## Results for point defects in crystals that contain arsenic: distance to the site's neighbours and change in volume per atom

Calculations with LDA in VASP 6.6.1 were carried out for 13 point defects in crystals that contain arsenic. The table gives the resulting distance to the site's neighbours and change in volume per atom.

```
crystal	crystal structure	defect	mean distance to neighbours (Å)	change in volume (%)
Cd2AsBr	R3m	Cu-doped, cell of 28 atoms	2.27	-2.68
AlGa3Sb2As2	P3m1	Se-doped, cell of 32 atoms	2.56	-0.79
AlGa2AsP2	P3m1	Si-doped, cell of 24 atoms	2.32	-0.40
In2AsP	P3m1	Si-doped, cell of 36 atoms	2.53	-0.31
AlGaSbAs	P3m1	Se-doped, −2% biaxial strain in the (0001) plane, cell of 36 atoms	2.51	0.01
Al4Ga2As5P	P3m1	Si-doped, cell of 36 atoms	2.40	0.06
AlGa5AsP5	Pm	Ge-doped, cell of 24 atoms	2.38	0.37
Ga3In2Sb2As3	R3m	11.1% S	2.56	0.70
Ga3SbAsP	P3m1	Hg-doped, cell of 24 atoms	2.64	1.00
In6As5P	C222	Te-doped, cell of 24 atoms	2.85	3.06
Ga4AsP3	Pmm2	12.5% Sn	2.54	4.07
Al3In2As5	R3m	20% Te	2.68	5.96
AlAs	zinc blende	25% Sn	2.65	6.89
```

Crystals with a larger change in volume per atom tend to have a larger distance to the site's neighbours as well, although the relation is not strict. Not every pair follows the trend, however. Ge-doped AlGa5AsP5 has a larger change in volume per atom than Se-doped AlGa3Sb2As2, with 0.37 % compared with -0.79 %, but its distance to the site's neighbours of 2.38 Å is smaller than the 2.56 Å of Se-doped AlGa3Sb2As2. Of the crystals in the table, Te-doped In6As5P has the largest distance to the site's neighbours at 2.85 Å, and Cu-doped Cd2AsBr the smallest at 2.27 Å.